# Poisson's ratio, formation energy and lattice parameter a for a set of crystals with the wurtzite structure

For 6 crystals with the wurtzite structure I computed Poisson's ratio, formation energy and lattice parameter a at the WC level in SIESTA. The table gives the values.

```json
[
  {"crystal": "HgTe", "Poisson's ratio": 0.36, "formation energy (eV/atom)": -0.15, "a (Å)": 4.659},
  {"crystal": "AlSb", "Poisson's ratio": 0.28, "formation energy (eV/atom)": -0.14, "a (Å)": 4.366},
  {"crystal": "GeSn", "Poisson's ratio": 0.27, "formation energy (eV/atom)": 0.04, "a (Å)": 4.350},
  {"crystal": "GaSb", "Poisson's ratio": 0.26, "formation energy (eV/atom)": -0.11, "a (Å)": 4.335},
  {"crystal": "ZnTe", "Poisson's ratio": 0.32, "formation energy (eV/atom)": -0.25, "a (Å)": 4.297},
  {"crystal": "SiC", "Poisson's ratio": 0.17, "formation energy (eV/atom)": -0.25, "a (Å)": 3.091}
]
```

The Poisson's ratio and the lattice parameter a tend to rise together: a higher Poisson's ratio usually comes with a larger lattice parameter a. An exception is ZnTe: its Poisson's ratio (0.32) is higher than that of GeSn (0.27), yet its lattice parameter a (4.297 Å) is smaller than that of GeSn (4.350 Å). The largest value of lattice parameter a in this set, 4.659 Å, is that of HgTe. The smallest, 3.091 Å, is that of SiC.